Crystals that contain arsenic compared by mean nearest-neighbour distance, longitudinal speed of sound and Young's modulus

The table below lists the calculated mean nearest-neighbour distance, longitudinal speed of sound and Young's modulus of 7 crystals that contain arsenic. All values were obtained with PET-MAD-S 1.6 in UPET 0.3.1.

<table>
<tr><th>crystal</th><th>structure</th><th>mean nearest-neighbour distance (Å)</th><th>longitudinal speed of sound (km/s)</th><th>Young's modulus (GPa)</th></tr>
<tr><td>Nb2AsN</td><td>Pc</td><td>2.2171</td><td>5.8</td><td>209.7</td></tr>
<tr><td>AlGa3Sb2As2</td><td>Amm2</td><td>2.5294</td><td>4.5</td><td>86.0</td></tr>
<tr><td>Ga2AsN</td><td>P-4m2</td><td>2.1376</td><td>5.6</td><td>142.3</td></tr>
<tr><td>RuOsAs4</td><td>P2/m</td><td>2.4589</td><td>5.7</td><td>287.0</td></tr>
<tr><td>CaCuAs</td><td>P4/nmm</td><td>2.7066</td><td>4.7</td><td>95.1</td></tr>
<tr><td>BaAs</td><td>P-6m2</td><td>2.9871</td><td>3.5</td><td>46.4</td></tr>
<tr><td>Al2GaAs3</td><td>P3m1</td><td>2.4559</td><td>5.3</td><td>100.1</td></tr>
</table>

As a rule, though not without exceptions, the mean nearest-neighbour distance falls as the longitudinal speed of sound rises. The tendency does not hold everywhere. For Nb2AsN, the longitudinal speed of sound is 5.8 km/s, above the 5.6 km/s of Ga2AsN, but the mean nearest-neighbour distance of Nb2AsN, 2.2171 Å, is larger than that of Ga2AsN, 2.1376 Å.